For 8 crystals of space group I-4m2 that contain oxygen, the minimum direct gaps were calculated with the unnamed code at the HSEsol level and are given in the table. Structural relaxation had been carried out beforehand with PBEsol. The mean atomic mass is not a result of the calculations. It follows directly from the chemical formula.

```
crystal,minimum direct gap (eV),mean atomic mass (u)
ZrTiO4,4.0,33.8
LaNb2InO7,2.2,50.1
LiLaNb2O7,3.3,40.3
HfTiO4,4.0,48.4
Li2YInO4,4.6,35.2
Li2ScInO4,5.0,29.7
LaTa2AgO7,2.7,65.5
Li2LuInO4,4.4,46.0
```

The largest minimum direct gap in the table is that of Li2ScInO4, 5.0 eV, and the smallest is that of LaNb2InO7, 2.2 eV. There is a tendency for the mean atomic mass to be lower in crystals whose minimum direct gap is larger. One exception is HfTiO4. Its minimum direct gap is larger than that of LiLaNb2O7 (4.0 eV against 3.3 eV), but its mean atomic mass, 48.4 u, is higher than that of LiLaNb2O7, 40.3 u.